This table gives calculated density of states near the Fermi level and net spin moment per atom for 9 films that contain iron. The method is PBE, and the program is VASP.

| crystal | crystal structure | film | DOS within 0.2 eV of the Fermi level (states/eV per atom) | net moment per atom (μB) |
|---|---|---|---|---|
| Al2Fe3Ru3(110) | – | 8 Å, Ru at the surface | 1.054 | 0.9 |
| Fe2Sb3P(010) | – | 13 Å, P at the surface | 0.593 | 0.2 |
| FeCoPd(100) | I4mm | 5.6 Å | 0.832 | 1.7 |
| Fe5Ni(100) | Cmmm | 8.1 Å | 0.906 | 2.4 |
| MgFeB4(11-20) | P6/mmm | 4.5 Å | 0.390 | 0.1 |
| FeB(010) | Pnma | 8.8 Å | 0.886 | 0.6 |
| FeCoNi2B2(110) | Fmm2 | 3.6 Å | 0.830 | 0.7 |
| Fe3Sb4As2(010) | – | 10 Å, As at the surface | 0.794 | 0.5 |
| AlFe3(110) | – | 8 Å, Fe at the surface | 0.990 | 1.7 |

The net spin moment per atom ranges from 0.1 μB for MgFeB4(11-20) to 2.4 μB for Fe5Ni(100). The net spin moment per atom and the density of states near the Fermi level tend to rise together: a larger net spin moment per atom usually comes with a higher density of states near the Fermi level. Compare Fe5Ni(100) with Al2Fe3Ru3(110): a larger net spin moment per atom for Fe5Ni(100) (2.4 μB against 0.9 μB) comes with a lower density of states near the Fermi level (0.906 states/eV per atom against 1.054 states/eV per atom).